Using GPAW with PW91, the band gap and electron affinity were calculated for 13 single layers, and the results are collected in the table below.

```
crystal    band gap (eV)  electron affinity (eV)
Mg3Br4Cl2            5.1                     2.6
Mg2SnBr6             3.0                     3.5
ZrHf2S6              1.3                     5.2
SnS2                 1.6                     5.3
MgCdCl4              4.2                     3.8
BP                   0.9                     4.2
WTe2                 1.1                     3.7
CdI2                 2.5                     4.0
HfTe2                0.0                     4.8
ZrHf2Se6             0.6                     5.1
PtS2                 1.7                     4.7
Mg2PbBr6             3.4                     3.5
Mg3BrCl5             5.6                     2.4
```

- On the whole, the electron affinity tends to be smaller where the band gap is larger.
- SnS2 and BP go against this tendency. SnS2 has the larger band gap of the two (1.6 eV against 0.9 eV), but its electron affinity (5.3 eV) is larger than that of BP (4.2 eV).
- If the table is split, the 4 crystals that contain bromine give a mean electron affinity of 3.0 eV, and the remaining crystals give 4.5 eV.